**Table of density and formation energy for crystals that contain nickel**

The density and formation energy in the following table are calculated values. They were obtained with PBEsol in VASP 6.6.1 for 13 crystals that contain nickel.

| crystal | density (g/cm³) | formation energy (eV/atom) |
|---|---|---|
| NiAu2Pt (P2/m) | 18.00 | 0.087 |
| NiAgAu4Sn6 (P3m1) | 10.78 | -0.193 |
| InNi3Cu3Bi (Pm) | 10.49 | 0.046 |
| Ni3As (P6_3/mmc) | 9.38 | -0.186 |
| InCoNi2Sb (P3m1) | 9.09 | -0.060 |
| NiIr2Mo2Si4 (P3m1) | 9.07 | -0.234 |
| NiPdSiGe (Pmn2_1) | 7.94 | -0.477 |
| Al2NiRu (P2_1) | 6.84 | -0.537 |
| ScInNiO4 (I4mm) | 6.19 | -1.706 |
| Al9NiAgIr (P4mm) | 5.61 | -0.211 |
| CoNi4PdSi12 (Cmmm) | 5.09 | -0.454 |
| VNiSi4 (R-3m) | 4.45 | -0.297 |
| Li3Mg2In2Ni (P-4m2) | 4.44 | -0.251 |

With 0.087 eV/atom, the formation energy of NiAu2Pt is the highest in this table. The formation energy of ScInNiO4, -1.706 eV/atom, is the lowest. If you compare the formation energy and the density column, you will see that a higher formation energy mostly goes with a higher density. Not every pair fits. Take Li3Mg2In2Ni (formation energy -0.251 eV/atom, density 4.44 g/cm³) and Al2NiRu (formation energy -0.537 eV/atom, density 6.84 g/cm³): Li3Mg2In2Ni has the higher formation energy, yet its density is lower.